Data set of crystals that contain tellurium: volume per atom, elastic constant C13 and Young's modulus

The volume per atom, elastic constant C13 and Young's modulus listed here for 9 crystals that contain tellurium are calculated values. We obtained them with PET-OMat-S in UPET. The mean atomic mass in the table is not a result of the calculations. It follows directly from the formula. Whether all of these crystals can be made is not something these calculations show. A few of them exist only on paper.

```
crystal             mean atomic mass (u)  volume per atom (Å³)  C13 (GPa)  Young's modulus (GPa)
Mg2AlCuTe4 (I-42m)                  81.2                  31.1       33.9                  44.58
Zn2HgTe2Se (I-4m2)                 110.9                  29.7       33.1                  51.25
MgZn5Te3Se3 (P3m1)                  80.9                  27.2       24.1                  52.73
Mg5CdTe5Se (P31m)                   79.2                  33.5       24.1                  34.56
CaMn3Te4 (P-3m1)                    89.4                  25.8       23.0                  51.99
Zn2Hg6Te6SeS (R3m)                 138.2                  32.9       22.3                  37.43
Be4CdTeS4 (R3m)                     40.4                  18.0       12.5                  74.32
Li2GaPTe (P4/mmm)                   48.4                  20.3       10.3                  43.46
InTlTe2 (I4/mcm)                   143.6                  34.9        8.6                  20.26
```

Be4CdTeS4 has the highest Young's modulus in the table, at 74.32 GPa. The lowest Young's modulus belongs to InTlTe2, at 20.26 GPa. Across the table, a larger volume per atom tends to go with a lower Young's modulus. Zn2HgTe2Se and Li2GaPTe are an example where the tendency fails: the volume per atom of Zn2HgTe2Se is larger (29.7 Å³ against 20.3 Å³), and still its Young's modulus, 51.25 GPa, is higher than the 43.46 GPa found for Li2GaPTe.